For 6 crystals of space group Cmmm that contain fluorine we collect here the band gap, lattice parameter b and minimum optical phonon frequency, obtained from calculations with PBEsol in SIESTA 5.4.2.

\begin{tabular}{lrrr}
\hline
crystal & band gap (eV) & b (Å) & min. optical phonon at Γ (cm⁻¹) \\
\hline
Y2PF3 & 0.8 & 8.589 & -42 \\
Na2YTe2F & 0.8 & 9.042 & 26 \\
Na2YSe2F & 1.2 & 8.525 & 49 \\
MgZnF4 & 5.0 & 6.644 & 54 \\
ZnCuF4 & 0.0 & 6.580 & 58 \\
Na2YS2F & 1.3 & 8.220 & 74 \\
\hline
\end{tabular}

In this set, no crystal exceeds Na2YS2F in minimum optical phonon frequency (74 cm⁻¹), and none falls below Y2PF3 (-42 cm⁻¹). The lattice parameter b and the minimum optical phonon frequency broadly run against each other: where the lattice parameter b is larger, the minimum optical phonon frequency is usually lower. Compare Na2YTe2F with Y2PF3. Although Na2YTe2F has the larger lattice parameter b (9.042 Å versus 8.589 Å), its minimum optical phonon frequency of 26 cm⁻¹ is higher than that of Y2PF3, which is -42 cm⁻¹. It is instructive to look at Y2PF3 and Na2YSe2F. Their lattice parameter b hardly differs (8.589 Å, 8.525 Å), but the minimum optical phonon frequency of Y2PF3 is -42 cm⁻¹ and that of Na2YSe2F is 49 cm⁻¹. Along Na2YS2F 74 cm⁻¹, Na2YSe2F 49 cm⁻¹, Na2YTe2F 26 cm⁻¹, in which one element descends its group of the periodic table, the minimum optical phonon frequency goes down with every step. One point about the table is easily missed by newcomers: a negative frequency denotes an imaginary one, and an imaginary frequency means the structure cannot be stable in this form.